# Table of band gap and effective electron mass for crystals that contain tellurium

This table covers 11 crystals that contain tellurium. Their band gap and effective electron mass were calculated with LDA using SIESTA 5.4.2. The crystal structures had been relaxed with PBE before these calculations. Unlike the other columns, the mean atomic mass requires no calculation beyond the formula.

| crystal | structure | band gap (eV) | mean atomic mass (u) | electron mass (mₑ) |
|---|---|---|---|---|
| Tl2CdSnTe4 | I-42m | 0.32 | 143.8 | 0.166 |
| Sc2GeTe2S2 | I-4m2 | 0.33 | 68.8 | 0.474 |
| NaLiAg2Te2 | P-3m1 | 0.42 | 83.5 | 0.061 |
| In4Te2SeS | Cm | 0.45 | 103.2 | 0.781 |
| Ge6Sn3Te3SeS5 | P31m | 0.46 | 78.6 | 0.336 |
| Mg2Zn2TeSe3 | P3m1 | 0.60 | 68.0 | 0.115 |
| BaPt2Te3 | P4_12_12 | 0.64 | 151.7 | 0.894 |
| NaLiCu2Te2 | P-3m1 | 0.74 | 68.7 | 0.095 |
| Mg4Te2SeS | Imm2 | 0.83 | 57.9 | 0.243 |
| W2TeO9 | Cm | 1.04 | 53.3 | 0.543 |
| LiAuTe | Fddd | 1.26 | 110.5 | 0.370 |

The effective electron mass ranges from 0.061 mₑ for NaLiAg2Te2 to 0.894 mₑ for BaPt2Te3. The effective electron mass gives little guide to the mean atomic mass here. Split by whether they contain lithium, the crystals give mean effective electron masses of 0.175 mₑ for the 3 that do and 0.444 mₑ for the others. Band gaps calculated with LDA are usually smaller than measured ones.